## Calculated minimum direct gaps for crystals of three elements

Calculations with PBE+D3 in SIESTA 5.4.2 gave the minimum direct gaps listed here. The table holds 8 crystals of three elements. These calculations start from structures relaxed with PBEsol. Note on the mass column: it is taken from the formula, not from the calculations.

<table>
<tr><th>crystal</th><th>structure</th><th>mean atomic mass (u)</th><th>minimum direct gap (eV)</th></tr>
<tr><td>Cd5Te4S</td><td>R3m</td><td>110.45</td><td>0.44</td></tr>
<tr><td>Ge2SiN4</td><td>P2_1/m</td><td>32.77</td><td>2.89</td></tr>
<tr><td>MgSiO3</td><td>C2/c</td><td>20.08</td><td>4.86</td></tr>
<tr><td>Al5GaAs6</td><td>Pmm2</td><td>54.51</td><td>1.51</td></tr>
<tr><td>MgZnO2</td><td>P3m1</td><td>30.42</td><td>1.77</td></tr>
<tr><td>Ga4GeO8</td><td>C2/m</td><td>36.89</td><td>2.24</td></tr>
<tr><td>ZnSnO3</td><td>R32</td><td>46.42</td><td>1.38</td></tr>
<tr><td>Al5GaP6</td><td>Pmm2</td><td>32.54</td><td>1.56</td></tr>
</table>

As a rule, a higher mean atomic mass comes with a smaller minimum direct gap. The rule is not strict. Compare Ge2SiN4 with MgZnO2. Ge2SiN4 has the higher mean atomic mass: 32.77 u against 30.42 u. Its minimum direct gap is larger, though: 2.89 eV against 1.77 eV. The minimum direct gap ranges from 0.44 eV for Cd5Te4S to 4.86 eV for MgSiO3.